## Crystals that contain copper, calculated volume per atom and density

This page collects calculated volume per atom and density for 9 crystals that contain copper. The calculations used MEAM in LAMMPS. The column for mean atomic mass comes from the formula alone.

```json
[
  {"crystal": "Co7Cu", "structure": "C2/m", "volume per atom (Å³)": 11.23, "density (g/cm³)": 8.802, "mean atomic mass (u)": 59.51},
  {"crystal": "Co5Cu", "structure": "P-3m1", "volume per atom (Å³)": 11.23, "density (g/cm³)": 8.831, "mean atomic mass (u)": 59.70},
  {"crystal": "CoCu2", "structure": "C2/m", "volume per atom (Å³)": 11.71, "density (g/cm³)": 8.796, "mean atomic mass (u)": 62.01},
  {"crystal": "NiCu4", "structure": "C2/m", "volume per atom (Å³)": 11.61, "density (g/cm³)": 8.947, "mean atomic mass (u)": 62.58},
  {"crystal": "CoCu4", "structure": "C2/m", "volume per atom (Å³)": 11.76, "density (g/cm³)": 8.841, "mean atomic mass (u)": 62.62},
  {"crystal": "Cu5Pd", "structure": "C2/m", "volume per atom (Å³)": 12.06, "density (g/cm³)": 9.736, "mean atomic mass (u)": 70.69},
  {"crystal": "Cu4Pd", "structure": "I4/m", "volume per atom (Å³)": 11.95, "density (g/cm³)": 10.021, "mean atomic mass (u)": 72.12},
  {"crystal": "Cu4Pt", "structure": "Immm", "volume per atom (Å³)": 12.54, "density (g/cm³)": 11.902, "mean atomic mass (u)": 89.85},
  {"crystal": "Cu3Pt", "structure": "Pmmm", "volume per atom (Å³)": 12.70, "density (g/cm³)": 12.609, "mean atomic mass (u)": 96.43}
]
```

Averaged over the 4 crystals that contain cobalt, the volume per atom is 11.48 Å³. For the rest it is 12.17 Å³. Crystals with a larger volume per atom mostly have a higher mean atomic mass as well. CoCu2 breaks the pattern when set beside NiCu4. Its volume per atom is larger (11.71 Å³ against 11.61 Å³). Its mean atomic mass, however, is lower (62.01 u against 62.58 u).